**Point defects in crystals that contain lithium: change in volume per atom and maximum atomic spin moment**

Below are calculated change in volume per atom and maximum atomic spin moment for 13 point defects in crystals that contain lithium. Method: PBEsol, program: VASP.

| crystal | crystal structure | defect | change in volume (%) | max. spin moment of an atom (μB) |
|---|---|---|---|---|
| LiMnAs | P4/nmm | 25% Sn | 9.2 | 2.21 |
| Li2O | antifluorite | 3.85% Cd | 7.9 | 0.17 |
| Li2MgMnPd4 | R-3m | 25% In | 7.4 | 3.60 |
| LiAlO2 | P3m1 | Pb-doped, cell of 36 atoms | 7.1 | 0.17 |
| Li2H2SeO5 | P2_1 | 5% N | 1.0 | 0.55 |
| Li2SiO3 | Cmc2_1 | Al-doped, cell of 36 atoms | 1.0 | 0.23 |
| Li5AgCl6 | P-3m1 | S-doped, cell of 48 atoms | 0.1 | 0.35 |
| LiTaGeO5 | C2/c | Co-doped, cell of 32 atoms | -0.2 | 1.98 |
| Li2AlFeO4 | Pmn2_1 | N-doped, cell of 32 atoms | -0.2 | 3.89 |
| LiNbO3 | R-3 | Ge-doped, cell of 40 atoms | -1.2 | 0.18 |
| Li2AgP | P6_3/mmc | Mn-doped, cell of 24 atoms | -1.4 | 3.43 |
| LiBiCl6 | R-3 | Ni-doped, cell of 32 atoms | -1.9 | 0.77 |
| KLiTe | P4/nmm | 25% Co, +1.5% biaxial strain in the (001) plane | -2.0 | 1.72 |

Change in volume per atom and maximum atomic spin moment don't follow each other in any obvious way here. The largest change in volume per atom belongs to LiMnAs with 25% Sn (9.2 %), the smallest to KLiTe with 25% Co (-2.0 %).